**Point defects in crystals that contain nitrogen: distance to the site's neighbours, change in volume per atom and substitution energy**

We start with a table of 16 point defects in crystals that contain nitrogen. Its columns show the distance to the site's neighbours, change in volume per atom and substitution energy, each calculated with VASP 6.6.1 at the PBEsol level.

| crystal | crystal structure | defect | mean distance to neighbours (Å) | change in volume (%) | substitution energy (eV) |
|---|---|---|---|---|---|
| Sc2GaN3 | I4/mmm | Cd-doped, cell of 30 atoms | 2.3698 | 2.14 | 2.0 |
| Hf4C3N | R-3m | O-doped, cell of 32 atoms | 2.3286 | -0.52 | -3.8 |
| MgSiN2 | P3m1 | S-doped, cell of 36 atoms | 2.3118 | 4.99 | 2.1 |
| ZrHf2N2 | R3m | C-doped, cell of 35 atoms | 2.2620 | 0.36 | 1.9 |
| Al5GaN6 | P31m | Si-doped, cell of 36 atoms | 2.2569 | 4.82 | 7.7 |
| Si3Ge3N8 | R-3m | S-doped, cell of 28 atoms | 2.2231 | 4.95 | 3.3 |
| HfTiN2 | Pmmn | W-doped, cell of 32 atoms | 2.1986 | 0.23 | 3.5 |
| TaMoN2 | P3m1 | W-doped, cell of 32 atoms | 2.1895 | 0.09 | 0.5 |
| Si3Sn3N8 | P-6 | Bi-doped, cell of 28 atoms | 2.1636 | 5.70 | 5.9 |
| WN | P6_3mc | V-doped, cell of 32 atoms | 2.1340 | -0.91 | -1.9 |
| SiGe5N8 | R-3m | Bi-doped, cell of 28 atoms | 2.1207 | 5.57 | 4.3 |
| AlGa2N3 | Immm | Ti-doped, cell of 30 atoms | 2.1090 | 1.02 | -2.0 |
| Ga2InN3 | I-4m2 | Sn-doped, +2% biaxial strain in the (001) plane, cell of 30 atoms | 2.0986 | 2.07 | 1.7 |
| GaInN2 | R3m | Sn-doped, cell of 28 atoms | 2.0698 | 0.57 | 0.4 |
| Ga3InN4 | P3m1 | Si-doped, cell of 32 atoms | 1.8071 | -0.73 | -0.5 |
| TaBiSN2 | P-6m2 | Si-doped, cell of 30 atoms | 1.7346 | -1.75 | -3.0 |

In most cases, a crystal whose substitution energy is higher also has a larger change in volume per atom. Not every pair follows this. The change in volume per atom of W-doped HfTiN2 (0.23 %) is smaller than that of Sn-doped Ga2InN3 (2.07 %), even though W-doped HfTiN2 has a higher substitution energy, 3.5 eV against 1.7 eV. Here the defects carry no charge, and atoms are taken from or given to the pure elements.